The table collects PBE results from CP2K for the band gap, surface energy and electron affinity of 11 films that contain arsenic.

| crystal | crystal structure | film | band gap (eV) | surface energy (J/m²) | electron affinity (eV) |
|---|---|---|---|---|---|
| KSn2AsBr2(11-20) | P-6m2 | 4.2 Å | 1.228 | 0.2 | 3.427 |
| In5AsP4(100) | Imm2 | 4.2 Å | 1.806 | 0.4 | 3.659 |
| Al2SbAs(11-20) | R3m | 4.2 Å | 1.728 | 0.5 | 3.733 |
| AlInSbAs(11-20) | R3m | 4.4 Å | 1.526 | 0.3 | 3.757 |
| Al5As4P(11-20) | R3m | 4.0 Å | 2.038 | 0.6 | 3.818 |
| In5As4P(11-20) | R3m | 8.7 Å | 0.862 | 0.4 | 4.097 |
| AlGaAsN(11-20) | P3m1 | 5.3 Å | 0.815 | 0.3 | 4.210 |
| Al4GaAs4P(11-20) | R3m | 8.0 Å | 1.200 | 0.7 | 4.221 |
| AlGaInAs3(11-20) | P3m1 | 6.2 Å | 0.438 | 0.6 | 4.658 |
| BAs(110) | zinc blende | 11.8 Å | 0.296 | 1.4 | 4.863 |
| AlAs(110) | zinc blende | 6.1 Å | 0.350 | 0.8 | 5.070 |

Of all crystals listed, Al5As4P(11-20) shows the largest band gap, at 2.038 eV, while BAs(110) shows the smallest, at 0.296 eV. In most cases, the crystal with the larger band gap has the smaller electron affinity.

Al5As4P(11-20) departs from this trend: its band gap is larger than that of KSn2AsBr2(11-20) (2.038 eV against 1.228 eV), yet its electron affinity is larger (3.818 eV against 3.427 eV). For the 4 crystals that contain phosphorus, we find a mean band gap of 1.476 eV. The remaining crystals average 0.912 eV.